### Mean nearest-neighbour distance, density and band gap of crystals that contain fluorine, calculated values

For 8 crystals that contain fluorine, the mean nearest-neighbour distance, density and band gap given below were calculated at the rev-vdW-DF2 level using CP2K 2026.2. The mean atomic mass is not a calculated result but follows directly from the chemical formula.

| crystal | structure | mean nearest-neighbour distance (Å) | mean atomic mass (u) | density (g/cm³) | band gap (eV) |
|---|---|---|---|---|---|
| TaAsF | P3m1 | 2.42 | 91.6 | 9.2 | 0.00 |
| MgF2 | fluorite | 2.15 | 20.8 | 3.4 | 6.23 |
| CaF2 | fluorite | 2.37 | 26.0 | 3.1 | 7.03 |
| VSbAs2F2 | P-6m2 | 2.55 | 60.1 | 5.8 | 0.00 |
| SrF2 | fluorite | 2.52 | 41.9 | 4.2 | 6.62 |
| InCuF4 | C2/m | 2.10 | 42.4 | 4.9 | 0.00 |
| ScZn2Se3F | P-6m2 | 2.53 | 61.7 | 5.7 | 0.90 |
| BaF2 | fluorite | 2.70 | 58.4 | 4.8 | 6.45 |

A higher density is, for the most part, accompanied by a smaller band gap. The tendency does not hold for SrF2 compared with MgF2. Although the density of SrF2 is higher, 4.2 g/cm³ as opposed to 3.4 g/cm³, its band gap of 6.62 eV is larger than the 6.23 eV of MgF2. In the series MgF2 6.23 eV, CaF2 7.03 eV, SrF2 6.62 eV, BaF2 6.45 eV, where one element moves down its group, the band gap does not change in one direction throughout.